# Crystals that contain lithium and their calculated minimum optical phonon frequency and band gap

The minimum optical phonon frequency and band gap given here for 10 crystals that contain lithium were obtained by calculation, with PBEsol as the method and VASP 6.6.1 as the code. The mean atomic mass is not a calculated result. It follows directly from the chemical formula.

```
crystal,structure,min. optical phonon at Γ (cm⁻¹),band gap (eV),mean atomic mass (u)
Li2IBr,R3m,32,3.943,55
Li5PO,F-43m,-195,0.746,12
LiVO2,R-3m,279,0.000,22
LiLaCdP2,Pmmm,54,0.000,64
Li2O,rutile,149,3.481,10
LiGaF4,P-43m,127,5.571,25
Li2HfO3,C2/c,96,4.336,40
Li4AgF5,C2/m,61,2.711,23
LiHfAlPd,F-43m,168,0.831,80
LiGaS2,Pmmm,-160,0.000,35
```

Among all entries, LiVO2 shows the highest minimum optical phonon frequency and Li5PO the lowest minimum optical phonon frequency, with values of 279 cm⁻¹ and -195 cm⁻¹ respectively. No clear connection between the minimum optical phonon frequency and the band gap can be seen in these results.

In the phonon table, a negative frequency stands for an imaginary one, which means that the structure is not stable in this form.